The table lists the band gap, effective hole mass and electron affinity of 14 single layers, calculated with PBE+D3(BJ) in VASP.

| crystal | band gap (eV) | hole mass (mₑ) | electron affinity (eV) |
|---|---|---|---|
| Hf3TeSe5 | 0.3 | 0.2 | 4.9 |
| GeS2 | 1.5 | 0.7 | 4.1 |
| Mo2SeS3 | 1.7 | 0.6 | 4.0 |
| Ga2InSe2S | 1.9 | 2.6 | 4.0 |
| Hf2SeS3 | 0.8 | 0.2 | 5.1 |
| W3MoS8 | 1.8 | 0.5 | 3.9 |
| WMoS4 | 1.8 | 0.5 | 4.0 |
| Ta2Se5 | 0.8 | 0.4 | 5.3 |
| LiAuI4 | 0.8 | 0.8 | 5.2 |
| Ti2CO2 | 1.1 | 5.0 | 5.7 |
| YCl3 | 5.0 | 1.6 | 3.3 |
| CuTe2Cl | 0.9 | 0.8 | 4.1 |
| Zr2Hf2Se3S5 | 0.6 | 0.2 | 5.2 |
| WMo2Se4S2 | 1.6 | 0.6 | 3.7 |

A larger electron affinity mostly goes with a smaller band gap. Ti2CO2 has a larger electron affinity than Hf3TeSe5 (5.7 eV against 4.9 eV). Its band gap, at 1.1 eV, is nevertheless larger than the 0.3 eV of Hf3TeSe5. The largest electron affinity is found for Ti2CO2 and the smallest for YCl3, with 5.7 eV and 3.3 eV. Averaged over the 4 crystals that contain molybdenum, the electron affinity is 3.9 eV, against 4.7 eV for the rest.